Calculated density of states near the Fermi level, work function and mean nearest-neighbour distance of single layers

The entries in the table are the density of states near the Fermi level, work function and mean nearest-neighbour distance of 6 single layers, computed with PW91 in GPAW.

| crystal | DOS within 0.2 eV of the Fermi level (states/eV per atom) | work function (eV) | mean nearest-neighbour distance (Å) |
|---|---|---|---|
| NbSO | 1.21 | 6.04 | 2.2220 |
| NiSBr | 0.63 | 5.54 | 2.3069 |
| NbWSe4 | 0.60 | 5.49 | 2.5791 |
| TaWSe4 | 0.57 | 5.40 | 2.5809 |
| Ti2Te3S | 0.39 | 5.24 | 2.6072 |
| HfBiCl | 0.60 | 3.98 | 2.7944 |

Crystals with a higher density of states near the Fermi level tend to have a larger work function as well, although the trend is not without exceptions. The trend does not hold for HfBiCl and TaWSe4. With 0.60 states/eV per atom, HfBiCl has the higher density of states near the Fermi level (against 0.57 states/eV per atom for TaWSe4), but its work function is smaller: 3.98 eV against 5.40 eV. The highest density of states near the Fermi level in the table belongs to NbSO (1.21 states/eV per atom), the lowest to Ti2Te3S (0.39 states/eV per atom).